For 8 crystals of space group P3m1, I give the net spin moments per atom below. These are calculated values, obtained with r2SCAN as implemented in VASP. Before these calculations, all structures were relaxed with PBEsol. Unlike the other columns, the mean atomic mass follows from the formula alone.

<table>
<tr><th>crystal</th><th>mean atomic mass (u)</th><th>net moment per atom (μB)</th></tr>
<tr><td>LaGdO3</td><td>68.83</td><td>1.4</td></tr>
<tr><td>MnCdTe2</td><td>105.64</td><td>1.2</td></tr>
<tr><td>TiCo8W3</td><td>89.24</td><td>1.1</td></tr>
<tr><td>Fe6Si3Ge2Sn</td><td>56.94</td><td>0.9</td></tr>
<tr><td>CoCuAgPd</td><td>84.19</td><td>0.5</td></tr>
<tr><td>HfCrC</td><td>80.83</td><td>0.5</td></tr>
<tr><td>Co6Pt2SiGe3</td><td>82.48</td><td>0.4</td></tr>
<tr><td>Ni2Ag7Sn3</td><td>102.38</td><td>0.0</td></tr>
</table>

The net spin moment per atom is largest for LaGdO3 and smallest for Ni2Ag7Sn3, at 1.4 μB and 0.0 μB respectively. There is no evident trend connecting the mean atomic mass with the net spin moment per atom in these data.